This section treats 10 point defects in crystals that contain indium. The table gives their maximum shift of a host atom, defect formation energy and density of states near the Fermi level, each computed with PBEsol in the unnamed plane-wave code.

| crystal | crystal structure | defect | max. shift of a host atom (Å) | defect formation energy (eV) | DOS within 0.4 eV of the Fermi level (states/eV per atom) |
|---|---|---|---|---|---|
| Ga2In2Te5S | Cm | S-on-Te antisite (next to 1 Ga and 2 In), cell of 30 atoms | 0.180 | -0.543 | 0.099 |
| In2Ir | antifluorite | Ir interstitial, cell of 25 atoms | 0.078 | -0.130 | 0.434 |
| In8As5N3 | I-4m2 | N vacancy (site 1 of 2), cell of 31 atoms | 0.211 | 0.268 | 0.345 |
| In4CuAg | I422 | Cu vacancy, cell of 23 atoms | 0.083 | 0.316 | 0.411 |
| La2InNi2 | P4/mbm | Ni vacancy, cell of 29 atoms | 0.127 | 0.430 | 0.744 |
| In4SbAs2P | Cmmm | P-on-In antisite (next to 2 As, 2 P and 2 Sb), cell of 32 atoms | 0.289 | 0.506 | 0.451 |
| InAg6Sn | P4/mmm | Ag vacancy (site 1 of 2), cell of 31 atoms | 0.086 | 0.600 | 0.324 |
| Al3In | I4/mmm | C interstitial, cell of 37 atoms | 0.389 | 0.989 | 0.437 |
| Ca4In2N | I4_1/amd | C interstitial, cell of 29 atoms | 0.787 | 2.185 | 0.374 |
| Hf2InN | P6_3/mmc | In interstitial, cell of 33 atoms | 0.920 | 5.201 | 0.352 |

The defect formation energy spans a range from -0.543 eV for the S-on-Te antisite in Ga2In2Te5S to 5.201 eV for the In interstitial in Hf2InN. On the whole, the defect formation energy grows with the maximum shift of a host atom, although the trend admits exceptions. The S-on-Te antisite in Ga2In2Te5S and the Cu vacancy in In4CuAg depart from the trend. With a maximum shift of a host atom of 0.180 Å, the S-on-Te antisite in Ga2In2Te5S exceeds the Cu vacancy in In4CuAg (0.083 Å), yet the defect formation energy of the S-on-Te antisite in Ga2In2Te5S, -0.543 eV, is lower than that of the Cu vacancy in In4CuAg, 0.316 eV. A comparison of the N vacancy in In8As5N3 with the Ag vacancy in InAg6Sn gives one more exception. The maximum shift of a host atom is larger for the N vacancy in In8As5N3 (0.211 Å) than for the Ag vacancy in InAg6Sn (0.086 Å), but the defect formation energy is lower for the N vacancy in In8As5N3 (0.268 eV) than for the Ag vacancy in InAg6Sn (0.600 eV). The 3 crystals that contain nitrogen have a mean defect formation energy of 2.551 eV, the others one of 0.310 eV.